# Crystals of space group R3m: longitudinal speed of sound, shear modulus and volume per atom

Listed below are the longitudinal speed of sound, shear modulus and volume per atom of 9 crystals of space group R3m. The numbers come from calculations with PET-OMAD-S+D3(BJ) as the method and UPET as the code.

| crystal | longitudinal speed of sound (km/s) | shear modulus (GPa) | volume per atom (Å³) |
|---|---|---|---|
| Al7Sb2As5 | 5.19 | 32.1 | 23.827 |
| Al5As2P3 | 6.66 | 39.3 | 20.844 |
| AlIn4As5 | 4.22 | 26.5 | 26.296 |
| YAl2InN4 | 7.79 | 129.6 | 10.594 |
| Ga3In2P5 | 5.24 | 36.5 | 21.576 |
| Ga5In2P7 | 5.37 | 38.3 | 20.983 |
| Ga7Sb2As5 | 4.42 | 33.9 | 23.501 |
| Y2Sc2AlN5 | 8.47 | 135.9 | 11.522 |
| In7Sb2As5 | 3.82 | 22.6 | 29.010 |

In most pairs of crystals, the one with the larger volume per atom has the lower shear modulus. Compare Y2Sc2AlN5 with YAl2InN4: although Y2Sc2AlN5 has the larger volume per atom, 11.522 Å³ as opposed to 10.594 Å³, its shear modulus (135.9 GPa) is higher than that of YAl2InN4 (129.6 GPa). Splitting the table into the 5 crystals that contain arsenic and the rest gives mean shear modulus values of 30.9 GPa and 85.1 GPa. Along Al7Sb2As5 32.1 GPa, Ga7Sb2As5 33.9 GPa, In7Sb2As5 22.6 GPa the shear modulus does not move in one direction throughout, although only one element changes down the group.